Films that contain tin: electron affinity, surface energy, minimum direct gap and mean nearest-neighbour distance

Included here are 16 films that contain tin, each with its electron affinity, surface energy, minimum direct gap and mean nearest-neighbour distance. The calculations were carried out in Quantum ESPRESSO at the PBEsol level.

| crystal | crystal structure | film | electron affinity (eV) | surface energy (J/m²) | minimum direct gap (eV) | mean nearest-neighbour distance (Å) |
|---|---|---|---|---|---|---|
| SnPbTe2(110) | P4/mmm | 9.6 Å | 3.87 | 0.3 | 0.235 | 3.0841 |
| SnSO(001) | P2_13 | 8.6 Å | 5.32 | 0.7 | 0.684 | 2.1399 |
| SnGeSiC(11-20) | P3m1 | 3.7 Å | 4.09 | 0.9 | 0.770 | 1.9917 |
| ZnSnTeC(11-20) | R3m | 3.8 Å | 4.40 | 0.3 | 0.808 | 2.1712 |
| HfSnS4(010) | Pc | 6.3 Å | 5.37 | 0.5 | 0.910 | 2.4467 |
| SnO2(101) | rutile | 5.3 Å | 6.42 | 1.5 | 0.961 | 2.0044 |
| MgSnCS(11-20) | R3m | 3.8 Å | 4.40 | 0.6 | 0.976 | 2.1349 |
| Sn2TeS(010) | Cm | 4.3 Å | 3.69 | 0.2 | 1.341 | 2.6978 |
| CdSnO3(0001) | R-3 | 15.0 Å | 4.97 | 0.6 | 1.448 | 2.0870 |
| MgSnO2(010) | P2_1/m | 5.3 Å | 3.06 | 0.9 | 1.465 | 2.0137 |
| TiSnO4(100) | Pmn2_1 | 4.6 Å | 4.67 | 2.0 | 1.469 | 1.8686 |
| Rb2SnBr6(111) | Fm-3m | 6.1 Å | 4.70 | 0.1 | 1.684 | 2.8168 |
| TlSn2SbO6(010) | Amm2 | 8.6 Å | 3.71 | 0.7 | 1.686 | 2.0509 |
| ZnSnO3(0001) | R-3 | 14.0 Å | 5.10 | 0.5 | 1.854 | 1.9934 |
| Sr2TiSnO6(100) | I4/m | 11.2 Å | 3.61 | 1.1 | 2.741 | 2.0427 |
| Sc2SnO5(001) | Cmcm | 15.7 Å | 1.97 | 1.4 | 3.571 | 2.0010 |

On the whole, mean nearest-neighbour distance and surface energy move in opposite directions: where the mean nearest-neighbour distance is larger, the surface energy tends to be lower. The trend does not hold for SnSO(001) and ZnSnO3(0001). Although SnSO(001) has the larger mean nearest-neighbour distance of the two (2.1399 Å versus 1.9934 Å), its surface energy of 0.7 J/m² is higher than that of ZnSnO3(0001) (0.5 J/m²).

SnO2(101) is a further exception: its mean nearest-neighbour distance of 2.0044 Å is larger than the 1.9917 Å of SnGeSiC(11-20), yet its surface energy of 1.5 J/m² is higher than that of SnGeSiC(11-20) (0.9 J/m²). The values of mean nearest-neighbour distance span from 1.8686 Å (TiSnO4(100)) up to 3.0841 Å (SnPbTe2(110)). Although their mean nearest-neighbour distance is almost identical, 2.0044 Å for SnO2(101) and 1.9934 Å for ZnSnO3(0001), the two differ markedly in surface energy: 1.5 J/m² against 0.5 J/m².